### Summary: band gaps of crystals that contain nitrogen

The table lists the band gaps of 11 crystals that contain nitrogen, which I calculated with G0W0@PBE in VASP 6.6.1. The crystal structures had been relaxed with LDA before these calculations. Unlike the other columns, the mean atomic mass follows directly from the formula.

```
crystal       structure  band gap (eV)  mean atomic mass (u)
YScAlN3            P3m1          0.968                  33.8
Sc3AlN4            Cmmm          0.984                  27.2
Sc2AlInN4          Pmm2          2.401                  36.0
Al2GaInN4          P3m1          2.454                  36.8
Sc2AlInN4          P2/m          2.540                  36.0
YScGaInN4          P2/m          2.581                  46.8
YScIn2N4           P2/m          2.820                  52.4
AlGaInN3           P2_1          2.891                  42.3
ScAlGa2In2N6         P1          2.992                  43.8
Al5GaN6            P31m          5.501                  24.1
AlBN2              P3m1          5.613                  16.5
```

Knowing the mean atomic mass of a crystal here says little about its band gap. For the 7 crystals that contain scandium, the band gap averages 2.184 eV, while the others average 4.115 eV.